**Calculated density of states near the Fermi level and maximum atomic spin moment of crystals that contain titanium**

For 6 crystals that contain titanium, the table reports density of states near the Fermi level and maximum atomic spin moment as obtained from calculations with LDA. These calculations were carried out in GPAW. Before these calculations, all structures had been relaxed with r2SCAN. The mean atomic mass is not a calculated result. It follows directly from the chemical formula.

```
crystal,DOS within 0.2 eV of the Fermi level (states/eV per atom),max. spin moment of an atom (μB),mean atomic mass (u)
TiAl3Co3W (R-3m),0.80,0.29,61.18
TiAlCu2 (P4/mmm),0.83,0.00,50.49
HfTiCl6 (Fm-3m),0.66,1.22,54.88
HfTiF6 (Fm-3m),0.70,1.38,42.54
TiNbO4 (I-4m2),0.74,0.34,34.13
TiTaO4 (I-4m2),0.74,0.54,48.80
```

Crystals with a larger maximum atomic spin moment tend to have a lower density of states near the Fermi level. A counterexample is found in HfTiF6 and HfTiCl6. With 1.38 μB against 1.22 μB, HfTiF6 has the larger maximum atomic spin moment. With 0.70 states/eV per atom against 0.66 states/eV per atom, its density of states near the Fermi level is still higher than that of HfTiCl6. Across the table, the density of states near the Fermi level is highest for TiAlCu2 and lowest for HfTiCl6. The two values are 0.83 states/eV per atom and 0.66 states/eV per atom.